### Films with (11-20) faces: computed mean nearest-neighbour distance and surface energy

Here are 9 films with (11-20) faces. For each one we give the mean nearest-neighbour distance and surface energy, calculated with SevenNet-0 in SevenNet.

| crystal | crystal structure | film | mean nearest-neighbour distance (Å) | surface energy (J/m²) |
|---|---|---|---|---|
| Zn2BeSe2S(11-20) | P3m1 | 7.6 Å | 2.2630 | 0.18 |
| NiPdSi4(11-20) | R-3m | 3.9 Å | 2.2862 | 0.77 |
| ZrMoN2(11-20) | P-6m2 | 3.7 Å | 2.0604 | 0.96 |
| Mg3P2(11-20) | P-3m1 | 10.3 Å | 2.5598 | 0.81 |
| GaP(11-20) | wurtzite | 9.6 Å | 2.3550 | 0.65 |
| MgPbSeS(11-20) | P-6m2 | 9.9 Å | 2.6689 | 0.31 |
| MnB2(11-20) | P6/mmm | 4.5 Å | 1.8656 | 2.10 |
| ScAlInN3(11-20) | P3m1 | 7.8 Å | 2.0768 | 1.57 |
| Al2O3(11-20) | R-3c | 4.8 Å | 1.8155 | 1.71 |

MnB2(11-20) has the highest surface energy in the table, at 2.10 J/m². Zn2BeSe2S(11-20) has the lowest surface energy, at 0.18 J/m². Crystals with a larger mean nearest-neighbour distance tend to have a lower surface energy. The tendency does not always hold. For Mg3P2(11-20) the mean nearest-neighbour distance is 2.5598 Å, for Zn2BeSe2S(11-20) it is 2.2630 Å. The surface energy of Mg3P2(11-20) is 0.81 J/m², which is higher than the 0.18 J/m² of Zn2BeSe2S(11-20).